# Table of band gap and ionisation energy for films with (100) faces

This table covers 10 films with (100) faces. Listed are band gap and ionisation energy, calculated at the WC level with SIESTA 5.4.2. Structural relaxation was done separately, with PBE, before these runs.

| crystal | crystal structure | film | band gap (eV) | ionisation energy (eV) |
|---|---|---|---|---|
| VPO4(100) | I-4 | 10.5 Å | 0.4 | 6.6 |
| HfO2(100) | P4_2/nmc | 3.6 Å | 3.8 | 6.1 |
| Sr2TiSnO6(100) | I4/m | 8.5 Å | 2.3 | 6.0 |
| PdSeS(100) | Pca2_1 | 5.8 Å | 0.7 | 5.4 |
| LaClO(100) | P4/nmm | 6.2 Å | 3.9 | 5.3 |
| MgCd4TeS4(100) | I-4m2 | 6.4 Å | 1.2 | 5.1 |
| In5As2P3(100) | I-4m2 | 6.4 Å | 0.5 | 5.0 |
| ZrO2(100) | P4_2/nmc | 5.4 Å | 2.6 | 4.9 |
| GaIn4Bi5(100) | I-4m2 | 4.8 Å | 0.6 | 4.3 |
| YAlGaN3(100) | P2_1 | 15.3 Å | 2.3 | 3.6 |

Across these crystals, ionisation energy and band gap vary without a clear connection. Of all entries, LaClO(100) shows the largest band gap and VPO4(100) the smallest: 3.9 eV against 0.4 eV.

For HfO2(100) and Sr2TiSnO6(100), ionisation energy is nearly equal at 6.1 eV and 6.0 eV, while band gap differs clearly, 3.8 eV against 2.3 eV. Of the crystals, 5 contain oxygen. Their band gap averages 2.6 eV, against 1.1 eV for the remainder.